Band gaps for a set of crystals of space group C2/m

We calculated the band gaps of 13 crystals of space group C2/m with G0W0@r2SCAN, using VASP. The results are collected in the table. Before these calculations, all structures were relaxed with r2SCAN. Mind that the mean atomic mass is not calculated here. It is fixed by the chemical formula.

```
crystal,band gap (eV),mean atomic mass (u)
LiN3,7.190,12.2
In2O3,2.357,55.5
Ga2O3,4.552,37.5
Al2O3,7.644,20.4
Sc2GaInN4,2.923,41.3
YSc2InN4,1.815,43.7
GaSbO4,3.747,42.6
NaN3,7.935,16.3
RbCr5S8,1.764,43.0
Ca3V2O8,5.846,26.9
Mg3ZnW4N8,1.265,61.6
Sc2AlInN4,2.792,36.0
Sr2Sb2S3O2,1.925,60.8
```

No crystal in the table exceeds the band gap of NaN3, which is 7.935 eV, and none falls below that of Mg3ZnW4N8, which is 1.265 eV. In most cases, the crystals with a larger band gap are those with a lower mean atomic mass. Compare In2O3 with RbCr5S8. The band gap of In2O3 is larger (2.357 eV against 1.764 eV), while its mean atomic mass is higher (55.5 u against 43.0 u), contrary to the tendency. Going down a group in the series Al2O3 7.644 eV, Ga2O3 4.552 eV, In2O3 2.357 eV, the band gap decreases at every step. Averaged over the 4 crystals that contain indium, the band gap is 2.472 eV. The remaining crystals give a mean of 4.652 eV.